### Crystals with the cubic perovskite structure: lattice parameter a, density and maximum atomic spin moment

The table lists lattice parameter a, density and maximum atomic spin moment for 6 crystals with the cubic perovskite structure, calculated at the LAK level with VASP. The mean atomic mass is not a calculated result but follows from the formula.

```
crystal  a (Å)  density (g/cm³)  mean atomic mass (u)  max. spin moment of an atom (μB)
TiClF3    3.98             3.69                  28.1                               0.4
VClF3     3.97             3.80                  28.7                               1.8
BaRuO3    4.09             6.97                  57.3                               2.0
NdRuO3    4.00             7.63                  58.7                               3.2
LaMnO3    3.94             6.56                  48.4                               3.8
LaFeO3    3.96             6.51                  48.6                               4.1
```

Crystals with a higher density mostly have a higher mean atomic mass as well. One departure: LaMnO3 exceeds LaFeO3 in density (6.56 g/cm³ against 6.51 g/cm³), while its mean atomic mass of 48.4 u is lower than the 48.6 u of LaFeO3.